The following table gives calculated elastic constant C11, band gap, density of states near the Fermi level and elastic constant C44 for 9 crystals of space group R-3m. The calculations used PBE and were carried out in VASP.

| crystal | C11 (GPa) | band gap (eV) | DOS within 0.2 eV of the Fermi level (states/eV per atom) | C44 (GPa) |
|---|---|---|---|---|
| Hf5C2N3 | 500.70 | 0.000 | 0.2 | 197.0 |
| Zr2Si | 117.51 | 0.000 | 0.4 | 70.1 |
| TiTaSi2 | 199.56 | 0.000 | 0.6 | 96.8 |
| ZrVSi2 | 201.12 | 0.000 | 0.8 | 82.0 |
| GeSnN2 | 261.77 | 0.000 | 0.3 | 54.7 |
| ZrTaSi2 | 212.84 | 0.000 | 0.6 | 102.7 |
| Al2PN | 185.41 | 0.000 | 0.2 | 72.1 |
| Hg | 14.53 | 0.000 | 0.3 | 5.9 |
| MgAl2As2 | 113.43 | 0.000 | 0.1 | 27.4 |

The highest elastic constant C11 in the table belongs to Hf5C2N3, and the lowest elastic constant C11 belongs to Hg. The table shows a positive tendency between elastic constant C11 and elastic constant C44. A higher elastic constant C11 mostly comes with a higher elastic constant C44. GeSnN2 and TiTaSi2 go against this tendency. The elastic constant C11 of GeSnN2 (261.77 GPa) is higher than that of TiTaSi2 (199.56 GPa), yet its elastic constant C44 (54.7 GPa) is lower than the elastic constant C44 of TiTaSi2 (96.8 GPa). The 3 crystals that contain nitrogen have a mean elastic constant C11 of 315.96 GPa. The others average 143.16 GPa. Band gaps from PBE usually come out below the measured ones.